The Young's modulus, Poisson's ratio, volume per atom and transverse speed of sound given below were computed for 12 crystals of four elements at the PET-OMat-S level, with UPET used for all runs.

```
crystal             Young's modulus (GPa)  Poisson's ratio  volume per atom (Å³)  transverse speed of sound (km/s)
TiNiGePb (Pmn2_1)                    75.9           0.3053                 18.68                             1.840
NbSi3Ge3C (R3m)                      51.2           0.3926                 18.67                             2.016
KEuZn5Pd5 (Cmm2)                     93.3           0.3011                 18.75                             2.151
Zn3InSe3S (P4/mmm)                   84.4           0.2726                 20.30                             2.364
LuV2BiO8 (I-4)                      139.1           0.3322                 12.36                             2.756
Ga2B2Sb3P (Fmm2)                    104.9           0.2591                 21.52                             2.784
ZrHfSiGe (P2_1/m)                   182.1           0.2670                 18.07                             2.906
Co2NiPdSi4 (P1)                     174.8           0.3476                 11.86                             3.062
Ti2V2Si3Ge (Fmm2)                   157.5           0.3146                 14.42                             3.426
Zr3Hf2MoN6 (Cm)                     350.4           0.2663                 11.59                             3.780
TiTaWC3 (C2/m)                      445.4           0.2546                 10.63                             3.898
AlGa2B2P5 (R3m)                     152.2           0.2428                 17.04                             4.280
```

Where a crystal has a higher Young's modulus than another, its volume per atom is in most cases smaller. An exception is found for Ga2B2Sb3P and NbSi3Ge3C: Ga2B2Sb3P has the higher Young's modulus of the two (104.9 GPa against 51.2 GPa), yet its volume per atom is larger (21.52 Å³ against 18.67 Å³).

A further exception is found for ZrHfSiGe and LuV2BiO8: ZrHfSiGe has the higher Young's modulus of the two (182.1 GPa against 139.1 GPa), yet its volume per atom is larger (18.07 Å³ against 12.36 Å³). The largest volume per atom in the table is found for Ga2B2Sb3P (21.52 Å³), and the smallest volume per atom for TiTaWC3 (10.63 Å³).